### Calculated Debye temperature, band gap, bulk modulus and Young's modulus of crystals that contain gallium

The table below lists the Debye temperature, band gap, bulk modulus and Young's modulus of 7 crystals that contain gallium, all calculated with r2SCAN in the unnamed plane-wave code.

| crystal | structure | elastic Debye temperature (K) | band gap (eV) | bulk modulus (GPa) | Young's modulus (GPa) |
|---|---|---|---|---|---|
| LaGa3 | Cu3Au type | 271 | 0.00 | 64 | 87.7 |
| AlGa2N3 | I-4m2 | 707 | 2.93 | 201 | 296.8 |
| Al2Ga2AsP3 | Fmm2 | 458 | 1.73 | 85 | 130.1 |
| Al3Ga3SbAs5 | P3m1 | 355 | 0.31 | 70 | 108.5 |
| AlGaIn2P4 | Pm | 375 | 1.56 | 78 | 107.1 |
| AlGa2In3As6 | C222 | 296 | 0.60 | 65 | 91.3 |
| AlGa2In3As6 | P3m1 | 291 | 0.35 | 64 | 88.1 |

On the whole, the Debye temperature and the band gap go up together: a higher Debye temperature tends to come with a larger band gap. Al3Ga3SbAs5 and AlGa2In3As6 (C222) go the other way. Although the Debye temperature of Al3Ga3SbAs5 (355 K) is higher than that of AlGa2In3As6 (C222) (296 K), the band gap of Al3Ga3SbAs5 (0.31 eV) is smaller than that of AlGa2In3As6 (C222) (0.60 eV). Of all crystals in the table, AlGa2N3 has the largest band gap (2.93 eV) and LaGa3 the smallest band gap (0.00 eV).

A word of caution: some of these crystals exist only on paper, and calculations of this kind can't tell us which ones can be made.